### Band gaps: results for crystals of space group R3

The table below lists band gaps for 15 crystals of space group R3, calculated with PBE in Quantum ESPRESSO 7.5. The calculations used structures previously relaxed with PBEsol. The mean atomic mass is not a calculated result. It follows from the formula.

| crystal | band gap (eV) | mean atomic mass (u) |
|---|---|---|
| ZrCdAu6S6 | 0.612 | 113 |
| Mn2FeAuO6 | 0.000 | 46 |
| NaLi3Nb4O12 | 3.331 | 30 |
| MgHgSi2S6 | 1.430 | 47 |
| ZrHf3Zn4O12 | 3.711 | 54 |
| FeRuBi2O6 | 0.000 | 67 |
| AlGa3O6 | 3.393 | 33 |
| LaSc2InO6 | 3.274 | 44 |
| Co3NiSi3Ge | 0.000 | 49 |
| Pd4Si3Ge | 0.000 | 73 |
| Li2Nb2Te3O3 | 0.000 | 63 |
| LaYSc2O6 | 4.178 | 41 |
| Co3IrSi4 | 0.000 | 60 |
| YAlO3 | 4.159 | 33 |
| CoSnBi2O6 | 0.000 | 69 |

In most pairs of crystals, the one with the higher mean atomic mass has the smaller band gap. An exception: ZrCdAu6S6 has a mean atomic mass of 113 u against 46 u for Mn2FeAuO6, so the higher value, but a band gap of 0.612 eV against 0.000 eV, which is larger. The 3 entries that contain cobalt have an average band gap of 0.000 eV, compared with 2.007 eV for all other entries.